The density of states near the Fermi level, density, formation energy and volume per atom of crystals that contain indium from calculation

We start with 17 crystals that contain indium. Their density of states near the Fermi level, density, formation energy and volume per atom were calculated with PBEsol in VASP 6.6.1, and the table shows the results.

| crystal | structure | DOS within 0.2 eV of the Fermi level (states/eV per atom) | density (g/cm³) | formation energy (eV/atom) | volume per atom (Å³) |
|---|---|---|---|---|---|
| InNi2Au2 | P3m1 | 0.99 | 13.463 | 0.18 | 15.4 |
| AlIn5Cu3 | P3m1 | 0.33 | 7.442 | -0.03 | 19.6 |
| Ga3InSb2N2 | Cm | 0.27 | 6.286 | -0.03 | 19.7 |
| AlIn | Cmmm | 0.47 | 5.465 | 0.19 | 21.5 |
| LaInRh2Sn | I4mm | 0.56 | 8.882 | -0.58 | 21.6 |
| CeIn3Cd2Rh | P-4m2 | 1.20 | 8.521 | -0.33 | 22.6 |
| In2Ag2Au3Sb3 | C2/m | 0.37 | 10.164 | 0.03 | 22.9 |
| In2TeS2 | I4/mmm | 0.77 | 6.077 | -0.10 | 23.0 |
| Al2GaInSe6 | P-3m1 | 0.37 | 5.037 | -0.53 | 23.5 |
| In2SbN | P3m1 | 0.40 | 6.452 | 0.28 | 23.5 |
| In4BSb4As | R-3m | 0.51 | 7.143 | 0.23 | 24.0 |
| InAgS2 | P3m1 | 0.18 | 4.938 | -0.34 | 24.1 |
| In2Au2SnSb | P-4m2 | 0.40 | 9.817 | -0.15 | 24.4 |
| In4S | P-42_1c | 0.40 | 6.595 | -0.07 | 24.7 |
| In4Sb2PN | R3m | 0.20 | 5.760 | 0.14 | 26.9 |
| InSbTe2S | R3m | 0.54 | 6.418 | -0.06 | 27.1 |
| In4Sb3As | P3m1 | 0.04 | 5.659 | -0.08 | 33.0 |

The formation energy ranges from -0.58 eV/atom for LaInRh2Sn up to 0.28 eV/atom for In2SbN. There is no obvious tendency connecting volume per atom and formation energy in this table, so one cannot be used to guess the other. It helps to split the table in two. Of the crystals, 3 contain nitrogen, and their mean formation energy is 0.13 eV/atom, whereas the other crystals have a mean of -0.12 eV/atom.